### Calculated density, volume per atom, bulk modulus and maximum zone-centre phonon frequency without LO shift of crystals of space group P2_13

In this example we computed the density, volume per atom, bulk modulus and maximum zone-centre phonon frequency without LO shift of 11 crystals of space group P2_13. Every calculation used PBEsol and was run in VASP 6.6.1.

```
crystal  density (g/cm³)  volume per atom (Å³)  bulk modulus (GPa)  max. phonon at Γ, no LO shift (cm⁻¹)
PtBiSe            11.974                22.330                 108                                 176.9
PdBiSe             9.876                22.104                  95                                 181.4
NiBiSe             9.897                19.387                  99                                 206.6
PdAsSe             7.693                18.731                 115                                 227.8
PdAsS              6.812                17.339                 122                                 322.7
NiSbS              7.025                16.744                 115                                 289.3
GaPd              10.068                14.525                 157                                 238.1
AlPd               7.762                14.269                 167                                 344.6
RuSi               8.315                12.896                 231                                 446.6
NiSi               6.457                11.159                 200                                 385.5
CoSi               6.849                10.548                 242                                 440.8
```

Looking down the bulk modulus column, we found the largest value for CoSi (242 GPa) and the smallest for PdBiSe (95 GPa). When we sorted the crystals by volume per atom, the bulk modulus mostly went the other way: where the volume per atom was larger, the bulk modulus was usually lower. The trend breaks for PtBiSe and PdBiSe. Although the volume per atom of PtBiSe is larger (22.330 Å³, compared with 22.104 Å³ for PdBiSe), the bulk modulus of PtBiSe is higher (108 GPa, compared with 95 GPa). The mean bulk modulus was 224 GPa for the 3 crystals that contain silicon and 122 GPa for all the others. In the series NiBiSe 99 GPa, PdBiSe 95 GPa, PtBiSe 108 GPa, only one element changed, each time to the next one down the same group. The bulk modulus did not change in one direction throughout.